Table of mean nearest-neighbour distance, minimum direct gap and formation energy for crystals that contain lithium

For 8 crystals that contain lithium, the mean nearest-neighbour distance, minimum direct gap and formation energy were calculated with r2SCAN+D3(BJ) in VASP and are given in the table. The mean atomic mass is given by the composition and needs no calculation.

\begin{tabular}{lrrrrr}
\hline
crystal & structure & mean atomic mass (u) & mean nearest-neighbour distance (Å) & minimum direct gap (eV) & formation energy (eV/atom) \\
\hline
LiC2N3 & Cmcm & 12 & 1.359 & 4.5 & -0.201 \\
LiCl & CsCl type & 21 & 2.794 & 5.9 & -1.833 \\
LiCl & rock salt & 21 & 2.517 & 7.7 & -2.150 \\
Li2MgCdF6 & P4/mmm & 26 & 2.131 & 5.8 & -2.812 \\
LiBiSCl2 & Cmcm & 64 & 2.537 & 2.8 & -1.323 \\
LiAuCl2 & R-3m & 69 & 2.599 & 2.0 & -0.971 \\
LiSbSe2 & R-3m & 72 & 2.801 & 0.9 & -0.734 \\
LiSbTe2 & R-3m & 96 & 3.010 & 1.0 & -0.520 \\
\hline
\end{tabular}

Among these crystals, the mean nearest-neighbour distance is largest for LiSbTe2 (3.010 Å) and smallest for LiC2N3 (1.359 Å). Crystals with a larger mean nearest-neighbour distance tend to have a higher mean atomic mass. LiCl (CsCl type) has a larger mean nearest-neighbour distance than LiBiSCl2, 2.794 Å against 2.537 Å. Its mean atomic mass is nevertheless lower, 21 u against 64 u.